The band gaps of 10 crystals that contain sulfur are shown below. They were computed with VASP at the PBE+D3(BJ) level. The crystal structures had been relaxed with PBEsol before these calculations. Unlike the other values, the mean atomic mass follows directly from the formula.

| crystal | band gap (eV) | mean atomic mass (u) |
|---|---|---|
| Cd5TeS4 (R3m) | 0.000 | 82 |
| Cd5TeSeS3 (R3m) | 0.000 | 86 |
| Cd2TeS (P-4m2) | 0.536 | 96 |
| Cd2SeS (P-4m2) | 0.816 | 84 |
| ZnCd4Se3S2 (Imm2) | 0.838 | 82 |
| ZnCd2SeS2 (Imm2) | 1.163 | 72 |
| Cs2S3 (Cmc2_1) | 1.411 | 72 |
| Li3AlGa2S6 (C2/m) | 1.510 | 32 |
| GeSnSe2S2 (C2) | 1.624 | 69 |
| GeSeS (I2_12_12_1) | 1.639 | 61 |

The table holds 3 crystals that contain tellurium. The mean band gap is 0.179 eV for these and 1.286 eV for the rest. The table shows a tendency. The larger the band gap, the lower the mean atomic mass, in most cases. Cd2TeS goes against this tendency when set beside Cd5TeS4. Its band gap is larger (0.536 eV against 0.000 eV). Its mean atomic mass is higher (96 u against 82 u).

Calculations of this kind do not show whether all of these crystals can be made. Some of them exist only on paper.